The values in the table are computed ones: the minimum direct gap and formation energy of 8 crystals that contain magnesium, from PBEsol runs in GPAW 26.7.0. The mean atomic mass in the table is not a result of the calculations but follows directly from the formula.

| crystal | minimum direct gap (eV) | formation energy (eV/atom) | mean atomic mass (u) |
|---|---|---|---|
| BaMgC2O6 (R-3m) | 4.17 | −2.222 | 28.17 |
| Mg3CdO4 (C2/m) | 2.70 | −2.287 | 31.17 |
| Mg3ZnS4 (P-6m2) | 1.62 | −1.213 | 33.32 |
| Mg2SbBr (P-6m2) | 0.20 | −0.692 | 62.57 |
| MgPbO2 (P4/nmm) | 1.79 | −1.721 | 65.88 |
| MgHgS2 (P3m1) | 0.80 | −0.816 | 72.25 |
| MgCdTeS (R3m) | 0.57 | −0.729 | 74.09 |
| CaMg2Bi2 (P-3m1) | 0.58 | −0.577 | 101.33 |

A lower formation energy is usually found in the crystals with a larger minimum direct gap, although not in every case. The tendency does not hold for BaMgC2O6 and Mg3CdO4. The minimum direct gap of BaMgC2O6 is larger, 4.17 eV compared with 2.70 eV, but its formation energy, −2.222 eV/atom, is higher than that of Mg3CdO4, −2.287 eV/atom.

Among these crystals, Mg3CdO4 has the lowest formation energy, −2.287 eV/atom, while CaMg2Bi2 has the highest formation energy, −0.577 eV/atom. If we split the table into the 3 crystals that contain oxygen and the rest, the mean formation energy comes out at −2.077 eV/atom and −0.805 eV/atom respectively.